# Calculated formation energy, mean nearest-neighbour distance and band gap of crystals that contain oxygen

In the following table, 14 crystals that contain oxygen are compared by their formation energy, mean nearest-neighbour distance and band gap, as calculated with AM05 in SIESTA 5.4.2. The mean atomic mass is not a calculated result but follows directly from the chemical formula.

```
crystal            mean atomic mass (u)  formation energy (eV/atom)  mean nearest-neighbour distance (Å)  band gap (eV)
SiPbO4 (Pmn2_1)                    49.9                      -1.487                               1.9065            0.3
Fe2RuBiO6 (R3)                     51.8                      -1.066                               1.9814            0.0
AgAsO2 (C2)                        53.7                      -0.675                               1.9250            2.3
NbAlO4 (I-4m2)                     30.6                      -2.832                               1.9374            1.7
Sc2GaInO6 (P-3m1)                  37.0                      -2.529                               2.0660            2.1
TaAsO (P2_1/c)                     90.6                      -1.250                               2.2054            0.0
AgSbO3 (R-3c)                      55.5                      -0.761                               2.0986            0.0
Mg3ZnO4 (R-3m)                     25.3                      -2.423                               2.1192            3.2
ScAlO3 (C2/m)                      24.0                      -3.270                               1.8353            4.2
V3SnO8 (Immm)                      33.3                      -2.231                               1.9296            0.0
LaCuSO (P4/nmm)                    62.6                      -2.149                               2.3733            1.7
Hf3GeO8 (R3m)                      61.3                      -2.842                               1.8527            5.1
MgZnO2 (Cm)                        30.4                      -2.013                               1.9800            1.9
LuAlO3 (R3c)                       50.0                      -3.303                               1.9417            5.1
```

As a rule, though with some exceptions, the band gap is smaller for crystals whose formation energy is higher. Against this tendency, the band gap of AgAsO2 is larger than that of V3SnO8, 2.3 eV as opposed to 0.0 eV, even though AgAsO2 has the higher formation energy of the two (-0.675 eV/atom as opposed to -2.231 eV/atom). A mean band gap of 3.7 eV is found for the 3 crystals that contain aluminium, against 1.5 eV for all others in the table.